## Computed mean nearest-neighbour distance and formation energy for crystals that contain tungsten

The table lists the mean nearest-neighbour distance and formation energy of 9 crystals that contain tungsten, as calculated with rev-vdW-DF2 in CP2K. Unlike the other columns, the mean atomic mass follows from the formula alone.

| crystal | structure | mean atomic mass (u) | mean nearest-neighbour distance (Å) | formation energy (eV/atom) |
|---|---|---|---|---|
| WSnTe4 | Pmn2_1 | 135.5 | 2.7796 | -0.007 |
| W2Te3S | Pm | 130.4 | 2.6305 | -0.182 |
| WMo3Te6S2 | P-6m2 | 108.5 | 2.6599 | -0.313 |
| W2Sn2SeS7 | Cm | 75.7 | 2.4538 | -0.422 |
| WMoSe4 | Pmma | 99.3 | 2.5513 | -0.591 |
| W2Se3S | P3m1 | 106.1 | 2.5084 | -0.656 |
| NbWSe3S | P3m1 | 91.0 | 2.5445 | -0.780 |
| TiW3Se2S6 | Imm2 | 79.1 | 2.4389 | -0.962 |
| Zr2AlWN4 | Cm | 56.2 | 2.0881 | -1.165 |

WSnTe4 shows the largest mean nearest-neighbour distance of the table and Zr2AlWN4 the smallest. Crystals with a higher mean atomic mass mostly have a larger mean nearest-neighbour distance as well. An exception is seen for W2Te3S and WMo3Te6S2: W2Te3S has the higher mean atomic mass of the two (130.4 u against 108.5 u), yet its mean nearest-neighbour distance is smaller (2.6305 Å against 2.6599 Å).